### Computed band gap and effective electron mass of crystals that contain oxygen

The table holds calculated band gap and effective electron mass. It covers 11 crystals that contain oxygen. The method is PW91, and the program is SIESTA 5.4.2. The input structures had been relaxed with PBEsol. Mean atomic masses were not calculated by the method. They are taken from the formula.

| crystal | structure | band gap (eV) | electron mass (mₑ) | mean atomic mass (u) |
|---|---|---|---|---|
| ZrSi2GeO8 | C2 | 4.4 | 0.74 | 29.0 |
| BaCaTi2O6 | P4/mmm | 1.8 | 0.55 | 36.9 |
| TaNbAl2O8 | Cm | 3.6 | 1.42 | 38.0 |
| MgCd3Sn2O8 | Pm | 1.0 | 0.18 | 51.9 |
| Hf2SiSnO8 | Pm | 2.6 | 0.43 | 52.6 |
| TaNbAg2O6 | R3 | 1.6 | 0.59 | 58.6 |
| Ba2LaNbO6 | C2/m | 3.1 | 0.77 | 60.2 |
| LaAgW2O8 | C2/m | 2.8 | 1.57 | 61.9 |
| ZrHf3O8 | I-42m | 4.4 | 0.84 | 62.9 |
| Ta2O5 | Pmmn | 2.1 | 0.41 | 63.1 |
| Ta2O5 | Pmm2 | 1.9 | 0.57 | 63.1 |

Crystals with a larger band gap mostly have a larger effective electron mass as well. ZrSi2GeO8 and LaAgW2O8 are one exception to this. The band gap of ZrSi2GeO8 is larger (4.4 eV against 2.8 eV). Its effective electron mass is smaller (0.74 mₑ against 1.57 mₑ).